### Crystals of space group P-6m2 that contain sulfur: calculated maximum zone-centre phonon frequency without LO shift, volume per atom and minimum optical phonon frequency

I ran PET-OMAD-S calculations in UPET 0.3.1 for 8 crystals of space group P-6m2 that contain sulfur, and the table below gives the maximum zone-centre phonon frequency without LO shift, volume per atom and minimum optical phonon frequency that came out of them. The mean atomic mass in the table is not a result of the calculations but follows directly from the formula.

| crystal | max. phonon at Γ, no LO shift (cm⁻¹) | volume per atom (Å³) | mean atomic mass (u) | min. optical phonon at Γ (cm⁻¹) |
|---|---|---|---|---|
| Al4PS3N | 512 | 16.70 | 27.68 | −234.39 |
| ZrIn2S2N2 | 620 | 17.49 | 59.00 | −203.59 |
| LuTaS2 | 395 | 20.28 | 105.01 | −49.62 |
| Na3LiS4 | 459 | 20.52 | 25.52 | −41.38 |
| Ti2P4S | 489 | 20.91 | 35.96 | −224.88 |
| BaSrHf2S6 | 366 | 23.70 | 77.43 | −99.36 |
| AuBiS2 | 405 | 27.13 | 117.52 | 50.19 |
| NaBiS2 | 342 | 29.01 | 74.02 | −105.31 |

The largest volume per atom belongs to NaBiS2 and the smallest volume per atom belongs to Al4PS3N, with values of 29.01 Å³ and 16.70 Å³. The maximum zone-centre phonon frequency without LO shift tends to move opposite to the volume per atom, in the sense that crystals whose volume per atom is larger mostly have a lower maximum zone-centre phonon frequency without LO shift. Ti2P4S and LuTaS2 go against the trend. With a volume per atom of 20.91 Å³, Ti2P4S lies above LuTaS2 at 20.28 Å³, while its maximum zone-centre phonon frequency without LO shift is higher, at 489 cm⁻¹ against 395 cm⁻¹. The table lists the phonon frequencies, and any that are negative are really imaginary. That is the sign that the structure is not stable in this particular form. Whether all of these crystals can be made is not something these calculations can tell, and some of them exist only on paper so far.